# Lattice parameter a and transverse speed of sound of crystals with the rock-salt structure

This table covers 8 crystals with the rock-salt structure. Their lattice parameter a and transverse speed of sound were calculated in the unnamed plane-wave code at the rVV10 level.

| crystal | a (Å) | transverse speed of sound (km/s) |
|---|---|---|
| CdTe | 6.16 | 1.66 |
| GeTe | 6.09 | 2.54 |
| GeSe | 5.74 | 2.80 |
| GeS | 5.51 | 3.32 |
| ThC | 5.39 | 2.65 |
| ThN | 5.22 | 2.75 |
| ZrN | 4.63 | 4.53 |
| TiN | 4.27 | 5.85 |

As the lattice parameter a rises, the transverse speed of sound mostly drops, though not in every case. GeSe runs against this trend: its lattice parameter a is larger than that of ThC (5.74 Å against 5.39 Å), yet its transverse speed of sound, at 2.80 km/s, is higher than the 2.65 km/s of ThC. Of all entries, TiN has the highest transverse speed of sound, at 5.85 km/s, and CdTe the lowest, at 1.66 km/s.